# Calculated Poisson's ratio, elastic constant C33 and elastic constant C11 for a set of crystals that contain lithium

Tabulated are calculated Poisson's ratio, elastic constant C33 and elastic constant C11 (MACE-MPA-0, MACE) for 11 crystals that contain lithium.

```
crystal	Poisson's ratio	C33 (GPa)	C11 (GPa)
Li2BiAsO6 (R3)	0.3345	80.2	192.92
LiAlAg2 (P4/mmm)	0.3334	82.0	73.78
Li3LaMn2 (P6/mmm)	0.2948	93.4	46.72
LiAl7 (P-6m2)	0.3862	103.2	99.21
LiPb2BiO6 (R3)	0.2851	116.0	136.36
LiGaO2 (P4_12_12)	0.2848	154.1	122.62
NaLi3Nb4N8 (R-3m)	0.2384	166.2	376.98
Na3LiNb4N8 (R-3m)	0.2622	207.5	336.99
Li2TaSbO6 (R3)	0.1987	253.6	227.47
LiTaO2 (P6_3/mmc)	0.2621	356.1	338.30
Li2TaAsO6 (P4/m)	0.2149	381.3	267.29
```

Among these crystals, LiAl7 shows the highest Poisson's ratio and Li2TaSbO6 the lowest, with 0.3862 and 0.1987. Crystals with a higher Poisson's ratio mostly have a lower elastic constant C33.

Counter to this, the elastic constant C33 of LiAl7 (103.2 GPa) is higher than that of LiAlAg2 (82.0 GPa), although LiAl7 has the higher Poisson's ratio (0.3862 against 0.3334). The 3 crystals that contain tantalum have a mean Poisson's ratio of 0.2252, against 0.3024 for the rest. Na3LiNb4N8 and LiTaO2 have nearly the same Poisson's ratio (0.2622 and 0.2621) but clearly different elastic constants C33 (207.5 GPa and 356.1 GPa).